The table gives calculated maximum atomic spin moments for 15 crystals of three elements. The calculations were done in VASP at the r2SCAN level. For the crystal structures we relied on a previous relaxation done with PBEsol. The mean atomic mass column is simply worked out from each formula.

| crystal | mean atomic mass (u) | max. spin moment of an atom (μB) |
|---|---|---|
| TiAlAg6 (Pmm2) | 90.3 | 0.757 |
| TiCoSb (half-Heusler) | 76.2 | 1.165 |
| TiCo8Mo3 (P-4m2) | 67.3 | 1.639 |
| BaCo3O4 (Cmmm) | 47.3 | 1.700 |
| CrCoO4 (Cmcm) | 29.2 | 1.728 |
| AlCo2Cu2 (Imm2) | 54.4 | 1.819 |
| CoNi2Pt2 (Imm2) | 113.3 | 2.081 |
| CoNiPt4 (P4/nmm) | 149.7 | 2.192 |
| Cr2NiO4 (spinel) | 32.4 | 2.813 |
| FeRu2Sn3 (Imma) | 102.4 | 2.849 |
| MnPbO3 (R3c) | 62.0 | 3.021 |
| CrFePt2 (P4/mmm) | 124.5 | 3.276 |
| CdFeO2 (P4/mmm) | 50.1 | 3.404 |
| MnSeO4 (Cmcm) | 33.0 | 4.525 |
| EuCuSb (P6_3/mmc) | 112.4 | 6.518 |

Of all the crystals in the table, EuCuSb has the largest maximum atomic spin moment (6.518 μB) and TiAlAg6 the smallest (0.757 μB). The mean atomic mass and the maximum atomic spin moment do not seem to be connected in any clear way here. The mean atomic mass is almost the same for CoNi2Pt2 (113.3 u) and EuCuSb (112.4 u), while the maximum atomic spin moment differs clearly: 2.081 μB against 6.518 μB. The 3 crystals that contain titanium have a mean maximum atomic spin moment of 1.187 μB, compared with 2.994 μB for the others.